For 13 crystals of four elements, the table gives the density, formation energy and mean nearest-neighbour distance that MACE-MPA-0 calculations in MACE yield. Unlike the other columns, the mean atomic mass comes from the formula alone, not from the calculations.

| crystal | structure | density (g/cm³) | mean atomic mass (u) | formation energy (eV/atom) | mean nearest-neighbour distance (Å) |
|---|---|---|---|---|---|
| CoNiIr2Ru4 | P4/mmm | 14.07 | 113.29 | 0.07 | 2.654 |
| Y2Ni2BiSb | R3m | 7.78 | 104.32 | -0.79 | 2.753 |
| Mg2ZnPbTe4 | R3m | 4.75 | 103.95 | -0.60 | 2.821 |
| Ni2Pt2IrSi4 | P3m1 | 9.98 | 90.23 | -0.33 | 2.372 |
| TlCuPb2O5 | P4/mmm | 9.70 | 84.70 | -0.87 | 2.193 |
| NiPd2IrSi4 | Pm | 8.49 | 72.01 | -0.56 | 2.392 |
| Al2In2As3P | R3m | 4.39 | 67.42 | -0.34 | 2.507 |
| LaLu2YO6 | Pmn2_1 | 7.92 | 67.38 | -3.73 | 2.219 |
| Al3InAs3P | Cm | 3.91 | 56.44 | -0.44 | 2.441 |
| Co2GeSeS2 | P2_1 | 6.24 | 55.60 | -0.35 | 2.294 |
| MgZnCd2O4 | Pm | 5.46 | 47.31 | -1.64 | 2.048 |
| Si2SnPbO8 | Imm2 | 6.50 | 42.51 | -1.92 | 1.826 |
| Al4CoNi3Si4 | Cm | 4.50 | 37.94 | -0.49 | 2.341 |

As a rule, the mean atomic mass is higher where the mean nearest-neighbour distance is larger. The tendency does not hold for Al3InAs3P and TlCuPb2O5. Although Al3InAs3P has a larger mean nearest-neighbour distance (2.441 Å against 2.193 Å), its mean atomic mass is lower than that of TlCuPb2O5 (56.44 u against 84.70 u). The comparison of Al2In2As3P with Ni2Pt2IrSi4 shows the same kind of departure. With 2.507 Å against 2.372 Å, Al2In2As3P has the larger mean nearest-neighbour distance, but its mean atomic mass of 67.42 u is lower than that of Ni2Pt2IrSi4, which is 90.23 u. Although the mean nearest-neighbour distance of Ni2Pt2IrSi4 (2.372 Å) almost equals that of Al4CoNi3Si4 (2.341 Å), their mean atomic masses differ clearly: 90.23 u against 37.94 u.